We report the minimum optical phonon frequency, maximum zone-centre phonon frequency without LO shift and volume per atom of 13 crystals of three elements, calculated at the r2SCAN level with the unnamed plane-wave code.

```
crystal   structure  min. optical phonon at Γ (cm⁻¹)  max. phonon at Γ, no LO shift (cm⁻¹)  volume per atom (Å³)
CoPdO2         R-3m                              162                                714.20                  10.2
MgTiO3         C2/m                              132                                849.33                  10.4
TiWC2          Pmm2                              133                                642.03                  10.6
Mn3PO7          R3m                              -90                               1038.15                  11.6
CoNiSi4      P4/mmm                              194                                437.64                  12.6
NbTlO4         P2/c                               84                                775.29                  12.8
ZrTiO4        I-4m2                             -153                                662.48                  12.9
KNbO3          P4mm                             -122                                617.76                  13.0
LiFeP        P4/nmm                              247                                420.76                  13.1
LaNbO4       I4_1/a                               88                                807.34                  14.2
AgRhRu2        P3m1                               60                                260.50                  14.5
Mg5ZnSe6     P4/mmm                              -53                                280.80                  20.2
MgHg2Te3       P3m1                               19                                247.99                  34.9
```

Where the volume per atom is larger, the maximum zone-centre phonon frequency without LO shift is usually lower. For LaNbO4 and CoNiSi4, the trend is reversed: 14.2 Å³ against 12.6 Å³ in volume per atom, but 807.34 cm⁻¹ against 437.64 cm⁻¹ in maximum zone-centre phonon frequency without LO shift, so the maximum zone-centre phonon frequency without LO shift of LaNbO4 is higher. Mn3PO7 and CoPdO2 also deviate from this trend. Although Mn3PO7 has the larger volume per atom (11.6 Å³ against 10.2 Å³ for CoPdO2), its maximum zone-centre phonon frequency without LO shift is higher, at 1038.15 cm⁻¹ compared with 714.20 cm⁻¹. For CoNiSi4 and NbTlO4, the volumes per atom almost coincide at 12.6 Å³ and 12.8 Å³, while the maximum zone-centre phonon frequencies without LO shift are 437.64 cm⁻¹ and 775.29 cm⁻¹.

Where the table lists a negative phonon frequency, the frequency is imaginary. This result implies that the crystal is not stable in the structure considered.